Calculated values of density, volume per atom and maximum zone-centre phonon frequency without LO shift for crystals that contain tungsten

The density, volume per atom and maximum zone-centre phonon frequency without LO shift shown in the table for 13 crystals that contain tungsten are not measured but computed, using PET-OMat-S+D3(BJ) as implemented in UPET 0.3.1. The mean atomic mass requires no calculation of the crystal at all, since it follows from the formula.

```json
[
  {"crystal": "WMoTe4", "structure": "P-6m2", "mean atomic mass (u)": 132, "density (g/cm³)": 9.0, "volume per atom (Å³)": 24.327, "max. phonon at Γ, no LO shift (cm⁻¹)": 287},
  {"crystal": "W2TeSe3", "structure": "Imm2", "mean atomic mass (u)": 122, "density (g/cm³)": 9.5, "volume per atom (Å³)": 21.255, "max. phonon at Γ, no LO shift (cm⁻¹)": 299},
  {"crystal": "W3MoTe4Se4", "structure": "Pmm2", "mean atomic mass (u)": 123, "density (g/cm³)": 9.1, "volume per atom (Å³)": 22.482, "max. phonon at Γ, no LO shift (cm⁻¹)": 311},
  {"crystal": "W2Mo2Te3Se5", "structure": "P3m1", "mean atomic mass (u)": 111, "density (g/cm³)": 8.6, "volume per atom (Å³)": 21.502, "max. phonon at Γ, no LO shift (cm⁻¹)": 324},
  {"crystal": "WMoSe4", "structure": "P-6m2", "mean atomic mass (u)": 99, "density (g/cm³)": 8.3, "volume per atom (Å³)": 19.887, "max. phonon at Γ, no LO shift (cm⁻¹)": 347},
  {"crystal": "WMoTe2S2", "structure": "Cm", "mean atomic mass (u)": 100, "density (g/cm³)": 7.8, "volume per atom (Å³)": 21.386, "max. phonon at Γ, no LO shift (cm⁻¹)": 397},
  {"crystal": "WMoSe2S2", "structure": "Pm", "mean atomic mass (u)": 84, "density (g/cm³)": 7.4, "volume per atom (Å³)": 18.714, "max. phonon at Γ, no LO shift (cm⁻¹)": 428},
  {"crystal": "WSi2", "structure": "P6_422", "mean atomic mass (u)": 80, "density (g/cm³)": 10.1, "volume per atom (Å³)": 13.196, "max. phonon at Γ, no LO shift (cm⁻¹)": 435},
  {"crystal": "W2MoSi6", "structure": "C222", "mean atomic mass (u)": 70, "density (g/cm³)": 8.9, "volume per atom (Å³)": 13.145, "max. phonon at Γ, no LO shift (cm⁻¹)": 437},
  {"crystal": "W2Mo2SeS7", "structure": "Cm", "mean atomic mass (u)": 72, "density (g/cm³)": 6.7, "volume per atom (Å³)": 17.842, "max. phonon at Γ, no LO shift (cm⁻¹)": 458},
  {"crystal": "WMo3S8", "structure": "P-6m2", "mean atomic mass (u)": 61, "density (g/cm³)": 5.8, "volume per atom (Å³)": 17.520, "max. phonon at Γ, no LO shift (cm⁻¹)": 462},
  {"crystal": "Li2ZrWO6", "structure": "R3", "mean atomic mass (u)": 38, "density (g/cm³)": 5.9, "volume per atom (Å³)": 10.825, "max. phonon at Γ, no LO shift (cm⁻¹)": 866},
  {"crystal": "WSnO5", "structure": "C2", "mean atomic mass (u)": 55, "density (g/cm³)": 7.5, "volume per atom (Å³)": 12.135, "max. phonon at Γ, no LO shift (cm⁻¹)": 892}
]
```

The table suggests that the mean atomic mass runs against the maximum zone-centre phonon frequency without LO shift, so that a higher maximum zone-centre phonon frequency without LO shift generally goes along with a lower mean atomic mass. W3MoTe4Se4 and W2TeSe3 run against this tendency. W3MoTe4Se4 has the higher maximum zone-centre phonon frequency without LO shift (311 cm⁻¹ against 299 cm⁻¹), while its mean atomic mass of 123 u is higher than the 122 u of W2TeSe3. The maximum zone-centre phonon frequency without LO shift ranges from 287 cm⁻¹ for WMoTe4 up to 892 cm⁻¹ for WSnO5, so these two crystals mark the lowest and the highest maximum zone-centre phonon frequency without LO shift in the table. These calculations cannot tell us whether each of the crystals can be made, and some of them have so far existed only on paper.